# Films with (001) faces: density of states near the Fermi level and maximum atomic spin moment

The density of states near the Fermi level and maximum atomic spin moment of 6 films with (001) faces were computed at the LDA level with Quantum ESPRESSO. The table below collects the results.

| crystal | crystal structure | film | DOS within 0.2 eV of the Fermi level (states/eV per atom) | max. spin moment of an atom (μB) |
|---|---|---|---|---|
| MnZnSe2(001) | – | 10 Å, Zn at the surface | 0.5 | 3.7 |
| MnGe(001) | P2_13 | 4.6 Å | 0.7 | 2.5 |
| MnSe(001) | – | 10 Å, Mn at the surface | 0.8 | 3.7 |
| Ti4CuSi3(001) | – | 10 Å, Cu at the surface | 1.0 | 0.1 |
| Co4Cu(001) | Immm | 12.2 Å | 1.1 | 1.8 |
| Ni2CuPt2Ir(001) | – | 12 Å, Ir at the surface | 1.5 | 0.4 |

A higher density of states near the Fermi level generally went together with a smaller maximum atomic spin moment. MnSe(001) and MnGe(001) did not follow this tendency. MnSe(001) had the higher density of states near the Fermi level of the two (0.8 states/eV per atom against 0.7 states/eV per atom), but its maximum atomic spin moment of 3.7 μB was larger than the 2.5 μB of MnGe(001). Of all entries, the density of states near the Fermi level of Ni2CuPt2Ir(001) was highest (1.5 states/eV per atom), and that of MnZnSe2(001) was lowest (0.5 states/eV per atom). The 3 crystals that contain manganese had a mean density of states near the Fermi level of 0.7 states/eV per atom, the others one of 1.2 states/eV per atom.